Distance to the site's neighbours and density of states near the Fermi level of point defects in crystals that contain palladium

Here we look at 8 point defects in crystals that contain palladium. For each one, the table gives the distance to the site's neighbours and density of states near the Fermi level, calculated with r2SCAN using VASP 6.6.1.

```
crystal    crystal structure                      defect  mean distance to neighbours (Å)  DOS within 0.4 eV of the Fermi level (states/eV per atom)
Pd                       fcc                    1.85% Ta                           2.7332                                                        1.6
PdTe               NiAs type   S-doped, cell of 32 atoms                           2.7145                                                        0.5
LiPd2Sn              Heusler  Pt-doped, cell of 32 atoms                           2.7160                                                        0.4
SrPd2As2              I4/mmm                      25% Ag                           2.6450                                                        0.3
CuPdP                  P-62m                     16.7% S                           2.5846                                                        0.4
CoNiPdSi6               P3m1  Pt-doped, cell of 36 atoms                           2.4719                                                        0.2
HfPd2                 I4/mmm  Au-doped, cell of 27 atoms                           2.8523                                                        0.5
PdPtSiGe                  Pm                    12.5% Ga                           2.6775                                                        0.3
```

As a rule, crystals with a larger distance to the site's neighbours also have a higher density of states near the Fermi level, though the rule does not hold in every case. One exception is given by PdPtSiGe with 12.5% Ga and CuPdP with 16.7% S, with values of distance to the site's neighbours of 2.6775 Å and 2.5846 Å and values of density of states near the Fermi level of 0.3 states/eV per atom and 0.4 states/eV per atom. Here the crystal with the larger distance to the site's neighbours, PdPtSiGe with 12.5% Ga, has the lower density of states near the Fermi level.